Table of maximum atomic spin moment and maximum gap near the Fermi level for point defects in crystals that contain oxygen

Listed below are 7 point defects in crystals that contain oxygen with their maximum atomic spin moment and maximum gap near the Fermi level. All values were computed with SCAN+rVV10 using VASP. Structures: relaxed with r2SCAN prior to these calculations.

```
crystal    crystal structure                      defect  max. spin moment of an atom (μB)  max. gap near the Fermi level (eV)
Ga2O3                   C2/m  Fe-doped, cell of 40 atoms                             4.154                                1.98
CrIn2TeO8               Cmmm   N-doped, cell of 24 atoms                             2.111                                0.54
WO3                   P4/nmm  La-doped, cell of 32 atoms                             0.850                                1.02
HfO2                  P2_1/c                      25% Cd                             0.499                                3.40
Ba3V2O8                 R-3m  Hf-doped, cell of 26 atoms                             0.358                                3.34
ZrO2                P4_2/nmc                    12.5% Ag                             0.296                                3.17
Ba2LaTaO6                R-3  Zr-doped, cell of 40 atoms                             0.127                                4.06
```

Extremes of maximum atomic spin moment: maximum 4.154 μB (Fe-doped Ga2O3), minimum 0.127 μB (Zr-doped Ba2LaTaO6). A larger maximum atomic spin moment mostly goes with a smaller maximum gap near the Fermi level in these crystals. The trend does not hold for HfO2 with 25% Cd relative to ZrO2 with 12.5% Ag: maximum atomic spin moment 0.499 μB against 0.296 μB, maximum gap near the Fermi level 3.40 eV against 3.17 eV. The crystal with the larger maximum atomic spin moment thus has the larger maximum gap near the Fermi level.